Calculated minimum direct gap and effective electron mass of crystals that contain fluorine

In the table I have put together the minimum direct gap and effective electron mass of 7 crystals that contain fluorine. I calculated every value myself in the unnamed code at the r2SCAN+D3(BJ) level.

\begin{tabular}{lrrr}
\hline
crystal & structure & minimum direct gap (eV) & electron mass (mₑ) \\
\hline
CF4 & C2/c & 10.5 & 0.670 \\
SiF4 & C2/c & 9.0 & 0.628 \\
GeF4 & C2/c & 6.6 & 0.708 \\
BaSnF4 & P4/nmm & 4.0 & 0.639 \\
PbF4 & I4/mmm & 2.9 & 0.674 \\
ScAuF4 & Cmmm & 1.4 & 0.744 \\
H3C8NOF2 & P2\_1/c & 1.1 & 4.090 \\
\hline
\end{tabular}

The effective electron mass ranges from 0.628 mₑ for SiF4 to 4.090 mₑ for H3C8NOF2. There is a rough trend in the table. The crystals with a larger minimum direct gap usually have a smaller effective electron mass. For CF4 and SiF4, the relation is reversed. The minimum direct gap of CF4 is larger (10.5 eV against 9.0 eV), but its effective electron mass is larger (0.670 mₑ against 0.628 mₑ). The crystals CF4 0.670 mₑ, SiF4 0.628 mₑ, GeF4 0.708 mₑ differ only in one element, which moves down a group. Along this series the effective electron mass does not change in one direction only.